### Computed band gap, elastic constant C13, lattice parameter a and density across crystals of the CdI2 type

We report the band gap, elastic constant C13, lattice parameter a and density of 14 crystals of the CdI2 type, calculated at the r2SCAN+D3(BJ) level with VASP.

| crystal | band gap (eV) | C13 (GPa) | a (Å) | density (g/cm³) |
|---|---|---|---|---|
| SiO2 | 7.20 | 9.1 | 2.6731 | 3.573 |
| TaS2 | 0.00 | 12.0 | 3.3637 | 7.020 |
| SiSe2 | 0.73 | 7.9 | 3.4778 | 4.795 |
| HfS2 | 1.36 | 8.1 | 3.6198 | 6.054 |
| ZrS2 | 1.17 | 8.6 | 3.6696 | 3.788 |
| PtSe2 | 0.00 | 29.9 | 3.7317 | 9.323 |
| HfSe2 | 0.82 | 8.2 | 3.7441 | 7.424 |
| PdSe2 | 0.00 | 39.0 | 3.7475 | 7.397 |
| TiTe2 | 0.00 | 16.0 | 3.7795 | 6.217 |
| ZrSe2 | 0.60 | 8.9 | 3.7856 | 5.404 |
| MgBr2 | 5.22 | 7.1 | 3.8176 | 3.873 |
| HfTe2 | 0.00 | 8.4 | 3.9681 | 7.818 |
| ZrTe2 | 0.00 | 10.2 | 3.9845 | 6.239 |
| PdTe2 | 0.00 | 41.5 | 4.0460 | 8.227 |

Among all entries, PdTe2 has the highest elastic constant C13 at 41.5 GPa, while MgBr2 has the lowest at 7.1 GPa. A larger band gap mostly goes with a lower elastic constant C13, though not in every case. Compared with SiSe2, SiO2 has a larger band gap (7.20 eV versus 0.73 eV) and yet a higher elastic constant C13 (9.1 GPa versus 7.9 GPa). Down the group in the series TiTe2 16.0 GPa, ZrTe2 10.2 GPa, HfTe2 8.4 GPa, elastic constant C13 falls at each step.